**Debye temperature, volume per atom, minimum direct gap and Young's modulus of crystals that contain aluminium from calculation**

The table lists 10 crystals that contain aluminium with their Debye temperature, volume per atom, minimum direct gap and Young's modulus, calculated with PW91 in VASP.

```
crystal             elastic Debye temperature (K)  volume per atom (Å³)  minimum direct gap (eV)  Young's modulus (GPa)
AlGa2As3 (I-4m2)                           342.87                  23.7                     0.63                  100.7
AlB2As3 (I-4m2)                            524.18                  16.9                     0.70                  180.3
AlAs (wurtzite)                            379.70                  23.5                     1.70                   97.9
AlAs (zinc blende)                         385.13                  23.5                     1.78                  100.4
AlN (P6_3/mmc)                             921.40                   9.9                     3.31                  307.7
AlB2N3 (I-4m2)                            1365.04                   7.4                     3.62                  531.9
AlN (zinc blende)                          926.23                  10.6                     4.04                  302.3
AlN (wurtzite)                             928.72                  10.6                     4.10                  303.9
AlN (NiAs type)                           1071.78                   8.6                     4.90                  425.5
AlN (rock salt)                           1176.09                   8.4                     5.47                  503.7
```

Comparing any two crystals, the one with the higher Young's modulus usually has the smaller volume per atom. AlGa2As3 and AlAs (wurtzite) go against this tendency: AlGa2As3 has the higher Young's modulus (100.7 GPa against 97.9 GPa), yet its volume per atom, 23.7 Å³, is larger than that of AlAs (wurtzite), 23.5 Å³.